# Surface energy, work function and mean nearest-neighbour distance across films that contain zirconium

Below you'll find surface energy, work function and mean nearest-neighbour distance for 17 films that contain zirconium. These are calculated values (PBEsol, run in Quantum ESPRESSO 7.5).

```
crystal          crystal structure    film  surface energy (J/m²)  work function (eV)  mean nearest-neighbour distance (Å)
ZrGe(001)                rock salt  21.6 Å                   1.07                4.34                                2.680
ZrC(001)                 rock salt  11.7 Å                   1.83                4.16                                2.288
LiZr(100)                   P4/nmm   7.5 Å                   1.24                3.11                                2.940
Zr2SeC(11-20)                 R-3m   5.2 Å                   2.02                3.76                                2.377
ZrTiS2(110)                   P4mm   7.4 Å                   0.71                3.24                                2.421
Zr2GaSb(010)                  Amm2   5.8 Å                   1.87                3.86                                2.752
Zr2AlN3(001)                I4/mmm   6.7 Å                   1.89                2.79                                2.066
Zr2Ti2CrN5(010)               Immm   4.4 Å                   1.41                2.86                                2.090
Zr2N(001)                   rutile   4.9 Å                   2.38                3.43                                2.118
ZrNbCN(11-20)                  R3m   4.8 Å                   3.12                3.58                                2.151
ZrNbN2(11-20)                P-6m2   4.6 Å                   2.67                3.70                                2.035
ZrTaC2(10-10)                 R-3m   4.6 Å                   4.11                4.22                                2.089
Zr2AlN(10-10)             P6_3/mmc   8.4 Å                   2.34                3.93                                2.354
ZrCo2Si2(100)               I4/mmm   3.7 Å                   2.67                4.71                                2.302
Zr2CS(11-20)              P6_3/mmc   6.8 Å                   2.48                3.37                                2.305
ZrTiSi4(110)                  F222   4.2 Å                   2.02                3.60                                2.460
ZrTiSi2(010)                Pmn2_1   6.7 Å                   2.64                2.73                                2.480
```

In this set, knowing the surface energy doesn't tell you much about the work function. The 4 crystals that contain titanium have a mean work function of 3.11 eV. The rest come to 3.77 eV. The largest work function here belongs to ZrCo2Si2(100), at 4.71 eV. The smallest work function belongs to ZrTiSi2(010), at 2.73 eV. With 1.87 J/m² and 1.89 J/m², Zr2GaSb(010) and Zr2AlN3(001) are almost level in surface energy. Their work function is another matter: 3.86 eV against 2.79 eV.